# Calculated mean nearest-neighbour distance and work function of sheets that contain tantalum

Calculations with PBEsol in GPAW provide the mean nearest-neighbour distance and work function of the 11 sheets that contain tantalum shown in the table below.

| crystal | mean nearest-neighbour distance (Å) | work function (eV) |
|---|---|---|
| TaMo3Se8 | 2.525 | 5.379 |
| Ta3Se4S2 | 2.510 | 4.869 |
| Ta3NbSe8 | 2.583 | 5.490 |
| TaMo3Te8 | 2.713 | 4.966 |
| Ta2WS6 | 2.421 | 5.934 |
| TaTeSe | 2.637 | 5.011 |
| TaNbTe2Se2 | 2.651 | 5.172 |
| TaMo3S8 | 2.398 | 5.850 |
| TaNbSb2Se8 | 2.586 | 5.215 |
| TaMoTe4 | 2.725 | 4.952 |
| Ta3SnS8 | 2.471 | 5.245 |

Ta2WS6 stands at the upper end of the range, with a work function of 5.934 eV, and Ta3Se4S2 at the lower end, with 4.869 eV. In general, the work function decreases as the mean nearest-neighbour distance increases, although the correspondence is not strict. One departure concerns TaNbTe2Se2 and Ta3Se4S2. With a mean nearest-neighbour distance of 2.651 Å, TaNbTe2Se2 exceeds Ta3Se4S2 (2.510 Å), while its work function, at 5.172 eV, is larger than that of Ta3Se4S2, at 4.869 eV.